Point defects in crystals that contain oxygen and their calculated maximum atomic spin moment and maximum gap near the Fermi level

Listed below are the maximum atomic spin moment and maximum gap near the Fermi level of 10 point defects in crystals that contain oxygen, as calculated in SIESTA with RPBE. Prior to these calculations, the crystal structures were relaxed with PBE.

```
crystal,crystal structure,defect,max. spin moment of an atom (μB),max. gap near the Fermi level (eV)
CaWO4,I4_1/a,"Nb-doped, cell of 24 atoms",0.2,3.77
ZrHfO4,P-4m2,"Cu-doped, cell of 24 atoms",0.9,3.29
Ba2ZrSnO6,Fm-3m,"N-doped, cell of 40 atoms",0.7,2.85
Li2TaNbO6,R3,"Ta vacancy, cell of 39 atoms",1.0,1.99
KAs4ClO6,P6/mmm,"Si-doped, cell of 36 atoms",0.6,1.93
Na6CuAuO4,Cmmm,"Na vacancy (site 2 of 4), cell of 47 atoms",0.1,1.66
GeO2,C2/m,"V-doped, cell of 36 atoms",0.9,1.53
BaTiO3,R3m,"Fe-doped, cell of 35 atoms",3.1,0.78
TiMnO3,R3c,"Mn vacancy, cell of 39 atoms",4.4,0.45
BiFeO3,R3c,"Bi vacancy, cell of 29 atoms",3.7,0.22
```

On the whole, the maximum atomic spin moment is smaller where the maximum gap near the Fermi level is larger. Compared with the Na vacancy in Na6CuAuO4, Cu-doped ZrHfO4 has the larger maximum gap near the Fermi level (3.29 eV against 1.66 eV) and nevertheless the larger maximum atomic spin moment (0.9 μB against 0.1 μB), contrary to the tendency. Among these crystals, the maximum gap near the Fermi level is largest for Nb-doped CaWO4 (3.77 eV) and smallest for the Bi vacancy in BiFeO3 (0.22 eV).